# Films with (001) faces, surface energy and mean nearest-neighbour distance

The table lists surface energy and mean nearest-neighbour distance for 9 films with (001) faces, calculated with PET-OMat-S in UPET.

```
crystal	crystal structure	film	surface energy (J/m²)	mean nearest-neighbour distance (Å)
Ta2NbC3(001)	Immm	14.2 Å	2.9	2.1991
Co3Ni2Pt(001)	I4_1/amd	5.3 Å	2.5	2.5364
FeCo(001)	Imma	15.9 Å	2.3	2.4300
CrAl2FeGe2(001)	P-4m2	11.5 Å	1.2	2.5488
TiNiSi2(001)	Pmmn	4.8 Å	1.0	2.3712
MnS2(001)	Pa-3	8.3 Å	0.9	2.2462
ZnO(001)	rock salt	10.7 Å	0.6	2.1559
CuAgAu2Sn2(001)	Immm	13.5 Å	0.5	2.8180
LiCl(001)	rock salt	15.4 Å	0.1	2.5155
```

Of the crystals listed, CuAgAu2Sn2(001) has the largest mean nearest-neighbour distance and ZnO(001) the smallest. In this table, mean nearest-neighbour distance does not follow surface energy in any clear way.